**Calculated band gaps for crystals that contain gallium**

In this experiment 8 crystals that contain gallium were calculated with HSE06@PBE in GPAW, and their band gaps are set out below. Geometries were taken from a prior relaxation with LDA. The mean atomic mass is not a calculated result. It follows directly from the chemical formula.

```
crystal,structure,band gap (eV),mean atomic mass (u)
AgGaS2,I-42d,2.14,60.4
Nb3Al2GaN8,Pm,1.98,36.7
Lu2AlGaO6,C2/m,5.76,54.3
AlGa3Sb4,Cm,0.79,90.4
GaAlN2,Pmn2_1,4.35,31.2
AlGaIn6N8,P3m1,1.42,56.1
GaAlSb2,F-43m,1.06,85.1
AlGa3Sb4,Amm2,1.00,90.4
```

The mean atomic mass and the band gap broadly run against each other: crystals whose mean atomic mass is higher mostly have a smaller band gap. The tendency fails for AgGaS2 relative to Nb3Al2GaN8: the mean atomic mass is higher for AgGaS2 (60.4 u, as against 36.7 u), whereas the band gap is larger (2.14 eV, as against 1.98 eV). No crystal in the table exceeds Lu2AlGaO6 in band gap (5.76 eV), and none falls below AlGa3Sb4 (Cm) (0.79 eV).